Crystals of space group P-6m2, calculated mean nearest-neighbour distances

Logged here are 17 crystals of space group P-6m2 with their mean nearest-neighbour distances, computed at the PBE+D3(BJ) level using GPAW. The mean atomic mass is not a calculated result. It follows directly from the formula.

\begin{tabular}{lrr}
\hline
crystal & mean atomic mass (u) & mean nearest-neighbour distance (Å) \\
\hline
CdPbSeS & 107.66 & 2.665 \\
HfSeS & 96.51 & 2.625 \\
WSnSe2S2 & 87.44 & 2.606 \\
TaAlSe4 & 87.30 & 2.575 \\
ReWTe2S2 & 114.89 & 2.566 \\
NbSbS4 & 57.15 & 2.559 \\
NbWP2Cl2 & 68.27 & 2.550 \\
TaReW2Se8 & 113.88 & 2.543 \\
HfWS4 & 81.76 & 2.478 \\
Nb3WS8 & 59.92 & 2.449 \\
TaMoN2Cl2 & 62.64 & 2.300 \\
AlBP2 & 24.93 & 2.099 \\
ZnGeN2 & 41.51 & 1.881 \\
ZnSiN2 & 30.37 & 1.813 \\
AlBN2 & 16.45 & 1.660 \\
SiC3 & 16.03 & 1.637 \\
AlB3N4 & 14.43 & 1.564 \\
\hline
\end{tabular}

By and large, the mean atomic mass rises with the mean nearest-neighbour distance. Crystals whose mean nearest-neighbour distance is larger tend to have a mean atomic mass that is higher. TaAlSe4 goes against this: its mean nearest-neighbour distance is larger than that of TaReW2Se8 (2.575 Å against 2.543 Å), yet its mean atomic mass is lower (87.30 u against 113.88 u). Although the mean nearest-neighbour distance of ReWTe2S2 (2.566 Å) is close to that of NbSbS4 (2.559 Å), the mean atomic mass is quite different, 114.89 u for ReWTe2S2 and 57.15 u for NbSbS4.